Computed effective hole mass, effective electron mass and band gap for crystals of space group R3m that contain tellurium

This table lists 10 crystals of space group R3m that contain tellurium. For each one it gives the effective hole mass, effective electron mass and band gap. All values were calculated with PBE in VASP 6.6.1.

```json
[
  {"crystal": "KLaTeS", "hole mass (mₑ)": 0.64, "electron mass (mₑ)": 0.71, "band gap (eV)": 1.76},
  {"crystal": "Zn2Pb2Te3Se", "hole mass (mₑ)": 0.56, "electron mass (mₑ)": 0.46, "band gap (eV)": 0.78},
  {"crystal": "ZnPbTe2", "hole mass (mₑ)": 0.43, "electron mass (mₑ)": 0.42, "band gap (eV)": 0.69},
  {"crystal": "Mg5Te4S", "hole mass (mₑ)": 0.48, "electron mass (mₑ)": 0.23, "band gap (eV)": 1.83},
  {"crystal": "CdPb4Te4Se", "hole mass (mₑ)": 0.34, "electron mass (mₑ)": 0.15, "band gap (eV)": 0.71},
  {"crystal": "Mg2Cd3Te4Se", "hole mass (mₑ)": 0.26, "electron mass (mₑ)": 0.10, "band gap (eV)": 0.61},
  {"crystal": "Zn5Te2Se2S", "hole mass (mₑ)": 0.20, "electron mass (mₑ)": 0.08, "band gap (eV)": 0.39},
  {"crystal": "MgZn3CdTe5", "hole mass (mₑ)": 0.25, "electron mass (mₑ)": 0.08, "band gap (eV)": 0.83},
  {"crystal": "Zn7CdTe8", "hole mass (mₑ)": 0.28, "electron mass (mₑ)": 0.07, "band gap (eV)": 0.80},
  {"crystal": "Cd5Te4Se", "hole mass (mₑ)": 0.12, "electron mass (mₑ)": 0.05, "band gap (eV)": 0.34}
]
```

Now compare the band gap with the effective hole mass. A larger band gap mostly comes with a larger effective hole mass. But look at MgZn3CdTe5 and ZnPbTe2. MgZn3CdTe5 has the larger band gap, 0.83 eV against 0.69 eV. Yet its effective hole mass is smaller: 0.25 mₑ against 0.43 mₑ.

Now group them. Crystals that contain sulfur: 3 of them, mean band gap 1.33 eV. All the others: mean band gap 0.68 eV. For the band gap, the two ends are Mg5Te4S at 1.83 eV and Cd5Te4Se at 0.34 eV.